For a first look at point defects in crystals that contain sulfur, the table shows the maximum shift of a host atom, gap between filled and empty levels and outward shift of the neighbours of 11 of them, as calculated with PBE in VASP.

```
crystal	crystal structure	defect	max. shift of a host atom (Å)	gap between filled and empty levels (eV)	mean outward shift of neighbours (Å)
Mg2Hg3Te4S	Cm	Mg vacancy (next to 4 Te), cell of 29 atoms	0.364	0.0	-0.251
KSbP2S7	C2	Sb-on-S antisite (site 1 of 4), cell of 33 atoms	0.446	0.6	0.015
TaCu3S4	P-43m	Cu-on-Ta antisite, cell of 32 atoms	0.088	0.0	-0.037
Cs2Na2TeS	P4mm	Te-on-S antisite, cell of 24 atoms	0.168	2.1	0.163
Tl2SnAs2S6	P-3	Tl vacancy, cell of 32 atoms	0.379	0.0	-0.092
Zn2SeS	R3m	Se-on-S antisite, cell of 28 atoms	0.092	1.4	0.089
WS3	P4/ncc	W vacancy, cell of 31 atoms	2.733	0.3	-0.512
GeSb2Te2S2	–	Te-on-S antisite (3-fold site), sheet, cell of 28 atoms	0.424	0.1	0.129
Rb2PtS2	Immm	S-on-Pt antisite, cell of 35 atoms	0.118	1.1	0.115
Pb2SeS	Pmmm	Se vacancy, +0.75% biaxial strain in the (100) plane, cell of 31 atoms	0.106	0.0	-0.100
Zn3Se2S	P3m1	Se-on-S antisite, cell of 24 atoms	0.101	1.3	0.080
```

Crystals with a larger gap between filled and empty levels mostly have a larger outward shift of the neighbours as well. Here is one case that does not fit: the gap between filled and empty levels is 0.3 eV for the W vacancy in WS3 and 0.0 eV for the Cu-on-Ta antisite in TaCu3S4, while the outward shift of the neighbours is -0.512 Å for the W vacancy in WS3 and -0.037 Å for the Cu-on-Ta antisite in TaCu3S4, so the W vacancy in WS3 has the smaller outward shift of the neighbours of the two. The Se-on-S antisite in Zn3Se2S and the Te-on-S antisite in GeSb2Te2S2 are another exception: the Se-on-S antisite in Zn3Se2S has the larger gap between filled and empty levels (1.3 eV against 0.1 eV), yet its outward shift of the neighbours is smaller than that of the Te-on-S antisite in GeSb2Te2S2 (0.080 Å against 0.129 Å).